### Table of shortest interatomic distance and band gap for crystals that contain oxygen

Below are 12 crystals that contain oxygen with their shortest interatomic distance and band gap, all computed with PBEsol using the unnamed plane-wave code.

| crystal | shortest distance (Å) | band gap (eV) |
|---|---|---|
| Zn3In2O6 (R3m) | 1.93 | 0.58 |
| TaO2 (rutile) | 2.01 | 0.00 |
| TaAlO4 (C2/m) | 1.81 | 4.13 |
| ZrO2 (P4_2/nmc) | 2.07 | 4.00 |
| TiAl2O5 (Cmcm) | 1.83 | 3.02 |
| B2O3 (Cmc2_1) | 1.38 | 8.42 |
| ScOF (P4/nmm) | 2.08 | 4.43 |
| NaLaO2 (R-3m) | 2.42 | 3.92 |
| PbZrO3 (R3c) | 2.04 | 2.95 |
| CaVO3 (cubic perovskite) | 1.88 | 0.00 |
| ZrO2 (anatase) | 2.06 | 3.90 |
| NbO2 (rutile) | 2.01 | 0.00 |

Here the band gap gives no clear indication of the shortest interatomic distance.